The effective hole mass, effective electron mass and band gap of some crystals of space group R3m

We calculated the effective hole mass, effective electron mass and band gap of 8 crystals of space group R3m with LDA. The calculations were run in SIESTA 5.4.2. The results are in the table. The crystal structures were relaxed with PBEsol before these calculations. The mean atomic mass is fixed by the formula. The calculations do not change it.

```
crystal         hole mass (mₑ)  mean atomic mass (u)  electron mass (mₑ)  band gap (eV)
Al4GaSb5                   0.1                 78.65                 0.1            0.6
GaIn3P4                    0.1                 67.26                 0.1            0.5
ScZnInO4                   0.8                 41.31                 0.3            1.9
Y2ScInN4                   0.4                 49.20                 0.4            0.7
BaSr2Zr2Nb2O12             1.3                 45.94                 0.6            2.0
Zn2Pb3Se2S3                0.6                100.65                 0.6            0.7
MgSc2O4                    1.0                 25.46                 0.8            2.8
TaCu3SeS3                  0.7                 68.34                 1.1            1.8
```

There is a trend in the table. Crystals with a larger band gap tend to have a larger effective hole mass. Compare MgSc2O4 with BaSr2Zr2Nb2O12. The band gap is larger for MgSc2O4 (2.8 eV) than for BaSr2Zr2Nb2O12 (2.0 eV). But the effective hole mass of MgSc2O4 (1.0 mₑ) is smaller than that of BaSr2Zr2Nb2O12 (1.3 mₑ). We split the table into two groups. The 3 crystals that contain oxygen have a mean effective hole mass of 1.0 mₑ. The others average 0.4 mₑ.